# Calculated c-axis Drude plasma energy and mean nearest-neighbour distance of crystals that contain copper

The table gives the c-axis Drude plasma energy and mean nearest-neighbour distance calculated for 13 crystals that contain copper. The calculations were performed with the unnamed code at the PBEsol level.

| crystal | structure | c-axis Drude plasma energy (eV) | mean nearest-neighbour distance (Å) |
|---|---|---|---|
| GaCuAg | P3m1 | 8.239 | 2.598 |
| In3CuAg | P3m1 | 7.389 | 2.774 |
| NiCu3 | P4/mmm | 6.379 | 2.481 |
| CuPt | P4/mmm | 6.335 | 2.623 |
| CuPt3 | P4/mmm | 6.181 | 2.656 |
| NiCuSn2 | P-3m1 | 5.857 | 2.557 |
| CuRu3 | P-6m2 | 5.259 | 2.598 |
| CuRh | P3m1 | 5.117 | 2.561 |
| Al3CuPt | P3m1 | 4.837 | 2.477 |
| CdCuP | P6_3/mmc | 4.720 | 2.480 |
| CuAgSn | R-3m | 4.697 | 2.579 |
| Ti2CuAg | P4/mmm | 4.312 | 2.680 |
| Ti2GaCu | I4/mmm | 4.093 | 2.715 |

The mean nearest-neighbour distance does not vary in any systematic way with the c-axis Drude plasma energy for these crystals. The lowest c-axis Drude plasma energy is obtained for Ti2GaCu, with 4.093 eV, and the highest for GaCuAg, with 8.239 eV.